# Crystals that contain tellurium: calculated volume per atom, maximum zone-centre phonon frequency without LO shift and density

Listed below are 13 crystals that contain tellurium together with their volume per atom, maximum zone-centre phonon frequency without LO shift and density, as calculated with SevenNet-l3i5 in SevenNet. Not every crystal considered here need be one that can be made. Some exist only on paper, and calculations of this kind cannot settle the question.

| crystal | structure | volume per atom (Å³) | max. phonon at Γ, no LO shift (cm⁻¹) | density (g/cm³) |
|---|---|---|---|---|
| BaLiLuTeO6 | F-43m | 12.64 | 720 | 7.1 |
| ZrTeO4 | Cmmm | 14.03 | 621 | 5.6 |
| CoNiTe2 | P-3m1 | 17.99 | 202 | 8.6 |
| CaTi2PbTeO5 | Amm2 | 18.07 | 777 | 5.1 |
| NiPdTe4 | C2/m | 24.22 | 198 | 7.7 |
| Ga2In2Te3Se | Fmm2 | 30.66 | 227 | 5.6 |
| Na3AsTe4 | P-42_1c | 31.33 | 219 | 4.3 |
| MgZnTe2 | P3m1 | 32.08 | 230 | 4.5 |
| InTlTeSe | Ima2 | 32.69 | 192 | 6.7 |
| CuBiTe2 | P3m1 | 33.08 | 176 | 6.6 |
| BaTiTe3 | P3m1 | 33.45 | 169 | 5.6 |
| In2CdTe2Se2 | C2 | 34.06 | 181 | 5.3 |
| KAg2SbTe4 | I-42m | 36.81 | 174 | 5.0 |

In this set, no crystal exceeds KAg2SbTe4 in volume per atom (36.81 Å³), and none falls below BaLiLuTeO6 (12.64 Å³). Crystals with a larger volume per atom mostly show a lower maximum zone-centre phonon frequency without LO shift, even if a few do not follow this pattern. Compare MgZnTe2 with CoNiTe2. Although MgZnTe2 has the larger volume per atom (32.08 Å³ versus 17.99 Å³), its maximum zone-centre phonon frequency without LO shift of 230 cm⁻¹ is higher than that of CoNiTe2, which is 202 cm⁻¹.